# Crystals that contain scandium: calculated transverse speed of sound, bulk modulus and formation energy

This table collects calculated transverse speed of sound, bulk modulus and formation energy for 16 crystals that contain scandium, obtained with PET-OMAD-S in UPET.

\begin{tabular}{lrrr}
\hline
crystal & transverse speed of sound (km/s) & bulk modulus (GPa) & formation energy (eV/atom) \\
\hline
LiScTe4 (P2\_1/c) & 1.7 & 32.85 & -0.715 \\
Sc4SeS3 (Pm-3m) & 3.6 & 103.94 & -1.930 \\
Y3ScPt4Sb4 (P-43m) & 2.3 & 104.63 & -1.216 \\
Sc3Rh2Ru (P-3m1) & 2.9 & 140.92 & -0.875 \\
ScAl2In3N6 (Cm) & 3.4 & 150.68 & -0.724 \\
SrScB4C4 (P4/m) & 5.3 & 158.17 & -0.312 \\
ScAlN2 (P3m1) & 4.4 & 160.90 & -1.546 \\
ScAlGa2N4 (P3m1) & 4.1 & 172.17 & -1.073 \\
Y2Sc2GaN5 (I4/mmm) & 4.7 & 174.63 & -1.541 \\
YSc2In3N6 (I4mm) & 4.0 & 176.77 & -0.886 \\
YSc2AlN4 (Cm) & 5.1 & 176.90 & -1.730 \\
Y2Sc2InN5 (R3m) & 4.3 & 178.04 & -1.519 \\
Sc3Ga2InN6 (Cm) & 4.4 & 192.59 & -1.013 \\
ScGaInN3 (P2\_1/m) & 3.9 & 196.08 & -0.658 \\
Sc3AlGaN5 (Cm) & 5.3 & 212.53 & -1.505 \\
Sc3AlGaN5 (Cmcm) & 5.7 & 213.55 & -1.470 \\
\hline
\end{tabular}

Of all entries, Sc3AlGaN5 (Cmcm) has the highest bulk modulus, 213.55 GPa, and LiScTe4 the lowest, 32.85 GPa. Where the transverse speed of sound is higher, the bulk modulus is usually higher too. Against this tendency, SrScB4C4 combines a higher transverse speed of sound than ScGaInN3 (5.3 km/s against 3.9 km/s) with a bulk modulus that is lower (158.17 GPa against 196.08 GPa).

It is not clear from calculations of this kind whether all of these crystals can be made. Some are known only on paper.